# Films that contain rhodium: density of states near the Fermi level and work function

All of the numbers in the following table come from calculations with PBE, run in CP2K. They give the density of states near the Fermi level and work function of 17 films that contain rhodium. The structures used here were not relaxed with the same method but had been relaxed beforehand with PBEsol.

```
crystal          crystal structure                     film  DOS within 0.2 eV of the Fermi level (states/eV per atom)  work function (eV)
MgFeRh2(110)                     –   8 Å, Mg at the surface                                                      0.635               4.157
Rh5Ru(100)                    C2/m                    5.7 Å                                                      1.319               4.616
RhGe(001)                    P2_13                    9.7 Å                                                      0.547               4.476
NiRhAs(100)                 P4/nmm                    7.1 Å                                                      0.610               4.802
RhWS2O2(010)                  Cmmm                    8.0 Å                                                      0.633               5.392
RhMo(11-20)                WC type                    4.1 Å                                                      1.515               4.538
RhSn(001)                    P2_13                    7.7 Å                                                      0.619               4.518
Mg5Au2Rh3(110)                   –  11 Å, Au at the surface                                                      0.435               4.174
Co2Rh(001)                    Immm                    3.8 Å                                                      1.770               3.921
Li2GaRh(110)                 F-43m                    8.4 Å                                                      0.430               3.643
BaSrRh4Ge4(010)               C2/m                    4.2 Å                                                      0.683               3.675
Nb2GaRh(110)                  Pmmm                    6.9 Å                                                      0.800               4.662
Al2RhRu(110)                P4/mmm                    8.4 Å                                                      0.624               4.794
Al4CuRh(100)                  I422                    9.0 Å                                                      0.400               4.449
Rh3Te2(100)                   Cmcm                    7.4 Å                                                      0.537               4.455
MgRh(110)                CsCl type                   10.9 Å                                                      0.827               4.321
LaRhSi3(100)                  I4mm                   10.6 Å                                                      0.354               3.946
```

It is worth checking whether the density of states near the Fermi level and the work function are related, but in this table there is no clear connection between them. MgFeRh2(110) and RhWS2O2(010) are close in density of states near the Fermi level, at 0.635 states/eV per atom and 0.633 states/eV per atom, but they differ clearly in work function, which is 4.157 eV for MgFeRh2(110) and 5.392 eV for RhWS2O2(010).